## Elastic constant C13 and shear modulus across crystals of space group I4/mmm

Here are elastic constant C13 and shear modulus for 18 crystals of space group I4/mmm. None of these are measured. They were calculated with MEAM in LAMMPS.

\begin{tabular}{lrr}
\hline
crystal & C13 (GPa) & shear modulus (GPa) \\
\hline
FeNi2 & 109.3 & 70.00 \\
AlPd8 & 172.9 & 45.57 \\
Ni5Pd3 & 156.8 & 71.45 \\
Fe4Ni & 151.2 & 66.82 \\
CoCu2 & 136.5 & 61.94 \\
Ni8W & 196.2 & 98.56 \\
Co3Pd2 & 151.7 & 138.48 \\
Ni3Pd2 & 153.4 & 70.32 \\
V8Pt & 131.2 & 60.45 \\
Pd8Mo & 187.9 & 55.82 \\
FeCo8 & 164.8 & 84.04 \\
Co2Ni & 157.8 & 87.92 \\
Ni2Pd & 154.8 & 73.71 \\
Co2Cu & 144.2 & 74.75 \\
MnNi4 & 142.4 & 77.78 \\
Fe2Ni & 149.7 & 60.90 \\
FeCo2Ni2 & 207.6 & 84.93 \\
V4Pd5 & 170.0 & 55.09 \\
\hline
\end{tabular}

Elastic constant C13 does not tell us much about shear modulus here. There is no clear pattern. The elastic constant C13 of Co3Pd2 is 151.7 GPa. For Ni3Pd2, it is 153.4 GPa, nearly the same. But the shear modulus values are 138.48 GPa and 70.32 GPa.